For 10 crystals that contain germanium, the density and density of states near the Fermi level given below were calculated with WC, using SIESTA. The mean atomic mass is not a result of the calculations. It follows from the chemical formula.

| crystal | structure | density (g/cm³) | DOS within 0.2 eV of the Fermi level (states/eV per atom) | mean atomic mass (u) |
|---|---|---|---|---|
| NiGe | Pnma | 8.172 | 0.312 | 65.7 |
| Co2Ni2Si3Ge | Pm | 6.748 | 0.368 | 49.0 |
| AuPd2Ge | Heusler | 12.803 | 0.580 | 120.6 |
| GeSn | P-3m1 | 5.400 | 0.216 | 95.7 |
| GaGeBiSe4 | I-4m2 | 6.375 | 0.312 | 95.3 |
| Ni2Ge | P6_3/mmc | 9.104 | 0.611 | 63.3 |
| Ni2SiGe | Pmc2_1 | 7.184 | 0.292 | 54.5 |
| SiGe6Sn | R3m | 4.931 | 0.031 | 72.8 |
| GeSn | P-6m2 | 5.441 | 0.040 | 95.7 |
| HfSiGe | C2/c | 9.273 | 0.310 | 93.1 |

The highest and lowest values of the density of states near the Fermi level are those of Ni2Ge (0.611 states/eV per atom) and SiGe6Sn (0.031 states/eV per atom). Crystals with a higher density of states near the Fermi level generally have a higher density as well. Co2Ni2Si3Ge departs from this tendency: its density of states near the Fermi level is higher than that of HfSiGe (0.368 states/eV per atom against 0.310 states/eV per atom), yet its density is lower (6.748 g/cm³ against 9.273 g/cm³). Averaged over the 3 crystals that contain tin, the density of states near the Fermi level is 0.096 states/eV per atom. Over the other crystals it is 0.398 states/eV per atom.